**Results for crystals of four elements: density and formation energy**

The following table holds density and formation energy of 12 crystals of four elements, as computed with r2SCAN in VASP. The mean atomic mass is not a calculated result. It follows directly from the formula.

\begin{tabular}{lrrr}
\hline
crystal & mean atomic mass (u) & density (g/cm³) & formation energy (eV/atom) \\
\hline
Mg3Zn2CdO6 (Pm) & 34.3 & 4.556 & -2.176 \\
Al3CoNiCu (Cmcm) & 43.7 & 5.965 & -0.308 \\
Zn2BeSeS2 (Imm2) & 47.1 & 4.189 & -0.987 \\
La2AlCu3O6 (C2/m) & 49.3 & 5.490 & -2.362 \\
Ba3GaPO7 (P6\_3mc) & 52.1 & 4.815 & -2.841 \\
ZnAlFe2Co4 (P4/nmm) & 55.0 & 8.045 & -0.242 \\
Ti2WMoSi4 (Pmm2) & 61.0 & 6.921 & -0.283 \\
GaCd2AuO4 (Aem2) & 69.4 & 7.627 & -1.080 \\
GePbCO (P3m1) & 77.0 & 7.734 & 0.390 \\
TaNb5Al4Mo6 (C2) & 83.1 & 8.500 & -0.259 \\
LaYAu2O4 (P-3m1) & 85.7 & 7.921 & -2.425 \\
Pd2Sb2PBr (P2\_1) & 94.5 & 7.327 & -0.325 \\
\hline
\end{tabular}

We see a general tendency for a higher mean atomic mass to go with a higher density. Compare Pd2Sb2PBr with ZnAlFe2Co4: the mean atomic mass of Pd2Sb2PBr is higher (94.5 u against 55.0 u), and still its density is lower, at 7.327 g/cm³ against 8.045 g/cm³. The comparison of Pd2Sb2PBr and ZnAlFe2Co4 follows from the volumes. The atoms of Pd2Sb2PBr occupy 21.42 Å³ each, those of ZnAlFe2Co4 only 11.35 Å³. With density given by mean atomic mass over volume per atom, Pd2Sb2PBr ends up less dense even though its atoms are heavier. One more counterexample comes from Ba3GaPO7 and Al3CoNiCu. For mean atomic mass, we get 52.1 u for Ba3GaPO7 and 43.7 u for Al3CoNiCu. For density, we get 4.815 g/cm³ for Ba3GaPO7 and 5.965 g/cm³ for Al3CoNiCu. So Ba3GaPO7 has the higher mean atomic mass but the lower density. Ba3GaPO7 is the less dense of the two although its atoms are heavier. They take up more room, 17.95 Å³ per atom against 12.16 Å³ for Al3CoNiCu, and since density is the mean atomic mass over the volume per atom, that accounts for it. For the density, TaNb5Al4Mo6 leads the table with 8.500 g/cm³, and Zn2BeSeS2 comes last with 4.189 g/cm³.